**Density of states near the Fermi level, volume per atom and density for a set of crystals of space group Immm that contain nitrogen**

The table below lists the density of states near the Fermi level, volume per atom and density of 6 crystals of space group Immm that contain nitrogen, calculated with r2SCAN in VASP.

| crystal | DOS within 0.2 eV of the Fermi level (states/eV per atom) | volume per atom (Å³) | density (g/cm³) |
|---|---|---|---|
| ZrNb2CN2 | 0.33 | 11.4 | 7.67 |
| Zr3CN2 | 0.28 | 12.4 | 6.99 |
| ZrW2N3 | 0.44 | 10.8 | 12.78 |
| ZrNb2N3 | 0.33 | 11.2 | 7.87 |
| Hf2Ti3N5 | 0.37 | 10.4 | 9.10 |
| TaNb2N3 | 0.45 | 10.8 | 10.52 |

- Density ranges from 6.99 g/cm³ for Zr3CN2 up to 12.78 g/cm³ for ZrW2N3.
- By and large, density of states near the Fermi level increases along with density across these crystals.
- One exception: ZrW2N3 has the higher density (12.78 g/cm³ against 10.52 g/cm³ for TaNb2N3), yet its density of states near the Fermi level (0.44 states/eV per atom) is lower than that of TaNb2N3 (0.45 states/eV per atom).